All values in the table were calculated with r2SCAN in VASP 6.6.1 and give the elastic constant C33 and Poisson's ratio of 17 crystals of three elements.

```
crystal,C33 (GPa),Poisson's ratio
KMgBi (P4/nmm),34,0.24
TlCuTe2 (P-4m2),55,0.33
GaPO4 (I-4),62,0.20
Sc3GaH12 (R-3m),70,0.27
CdPb2Se3 (P-3m1),83,0.32
GaAgSe2 (P-4m2),86,0.36
ScTlSe2 (R-3m),88,0.26
GaAlAs2 (P-4m2),116,0.24
Al2SbAs (R3m),131,0.25
SrGa2P2 (P6_3/mmc),138,0.19
GaAlAs2 (R3m),153,0.24
SrCaO2 (P4/mmm),206,0.23
KTaO2 (P6_3/mmc),310,0.24
MgGeN2 (R3m),327,0.29
Si2SnC3 (P6_3mc),480,0.19
HfNbN2 (P4/mmm),603,0.29
CoPtO2 (R-3m),706,0.31
```

Crystals that contain selenium (3 in the table) average 0.31 in Poisson's ratio, the others 0.25. The elastic constant C33 and the Poisson's ratio show no clear relation in this table.